A computational survey of density and mean nearest-neighbour distance in crystals that contain barium

This table collects r2SCAN results for the density and mean nearest-neighbour distance of 7 crystals that contain barium. I performed the calculations with the unnamed code. Unlike the other columns, the mean atomic mass requires no calculation and is derived from the formula alone.

\begin{tabular}{lrrr}
\hline
crystal & density (g/cm³) & mean nearest-neighbour distance (Å) & mean atomic mass (u) \\
\hline
BaSc2SnO6 (R32) & 5.5 & 2.05 & 44.19 \\
BaSr2Zr2SnO9 (Cmmm) & 5.9 & 2.23 & 50.51 \\
Ba3SbN (P6\_3/mmc) & 5.5 & 2.90 & 109.55 \\
Ba2LaSbO6 (R-3) & 6.5 & 2.19 & 63.13 \\
BaNaTi2O6 (P4/mmm) & 4.8 & 2.13 & 35.20 \\
BaSrZrTiO6 (Pmm2) & 5.6 & 2.11 & 46.00 \\
CsBa2AsBr2 (P-6m2) & 4.3 & 3.42 & 107.05 \\
\hline
\end{tabular}

I find the largest mean nearest-neighbour distance for CsBa2AsBr2 and the smallest for BaSc2SnO6, at 3.42 Å and 2.05 Å respectively. As a rule, though not without exceptions, the crystals with a higher mean atomic mass are also those whose mean nearest-neighbour distance is larger. Compare BaSc2SnO6 and BaNaTi2O6. The mean atomic mass of BaSc2SnO6 is higher (44.19 u against 35.20 u), but its mean nearest-neighbour distance is smaller (2.05 Å against 2.13 Å), contrary to the tendency.